**Point defects in crystals that contain selenium compared by maximum gap near the Fermi level and outward shift of the neighbours**

Using VASP at the PBE+D3(BJ) level, we have calculated the maximum gap near the Fermi level and outward shift of the neighbours of 11 point defects in crystals that contain selenium, and the table below sets them side by side.

| crystal | crystal structure | defect | max. gap near the Fermi level (eV) | mean outward shift of neighbours (Å) |
|---|---|---|---|---|
| W2Se3S | C2/m | Se-on-S antisite, cell of 24 atoms | 0.826 | 0.0 |
| Ga7InSe8 | Cm | Ga vacancy (site 4 of 7), cell of 31 atoms | 0.677 | -0.3 |
| TiSnSe2S2 | P3m1 | Ti vacancy, cell of 23 atoms | 0.579 | 0.2 |
| Al2TeSe | R3m | Te-on-Se antisite, cell of 28 atoms | 0.790 | 0.1 |
| BiSb3Te5Se | Cm | Sb vacancy (site 2 of 3), cell of 29 atoms | 0.313 | 0.0 |
| W2Mo2Se3S5 | Pm | S-on-Mo antisite (next to 5 S and 1 Se), cell of 24 atoms | 0.336 | 0.0 |
| WSeS | P-6m2 | Se-on-W antisite (next to 6 Se), cell of 24 atoms | 0.228 | 0.1 |
| Mo2Se3S | P3m1 | S-on-Se antisite (site 1 of 3), cell of 24 atoms | 0.712 | 0.0 |
| SnSeS | P3m1 | S vacancy (site 1 of 3), cell of 35 atoms | 0.506 | 0.0 |
| WMoSe4 | P-3m1 | Se vacancy (site 2 of 4), cell of 35 atoms | 0.698 | -0.1 |
| InSe | P6_3/mmc | In-on-Se antisite, cell of 32 atoms | 0.272 | -0.1 |

Comparing the maximum gap near the Fermi level with the outward shift of the neighbours, we find no clear pattern connecting the two for these crystals. In the table, the Se-on-S antisite in W2Se3S has the largest maximum gap near the Fermi level and the Se-on-W antisite in WSeS the smallest, with values of 0.826 eV and 0.228 eV respectively.